The minimum direct gaps of 7 crystals that contain lanthanum are shown below. They were computed with GPAW at the HSE06@PBE level. Structure relaxation was done earlier, with r2SCAN. Unlike the other values, the mean atomic mass follows directly from the formula.

```
crystal    structure  minimum direct gap (eV)  mean atomic mass (u)
LaAl2BiO6      I-42m                    4.158                 49.78
LaTlS2          R-3m                    3.152                101.85
La2Te2S        P-3m1                    2.378                113.02
NaLaZr2O6      Fm-3m                    4.751                 44.03
NaLaZr2O6      I-42m                    5.728                 44.03
LaBr3         P6_3/m                    5.393                 94.66
RbLaTa2O7     P4/mmm                    4.371                 63.48
```

The minimum direct gap of NaLaZr2O6 (I-42m) is 5.728 eV. This is the largest value in the table. The minimum direct gap of La2Te2S is the smallest, at 2.378 eV. The minimum direct gap and the mean atomic mass tend to move in opposite directions. A larger minimum direct gap usually goes with a lower mean atomic mass. The tendency does not hold for LaBr3 and LaAl2BiO6. The minimum direct gap of LaBr3 is larger: 5.393 eV against 4.158 eV. But its mean atomic mass is higher: 94.66 u against 49.78 u.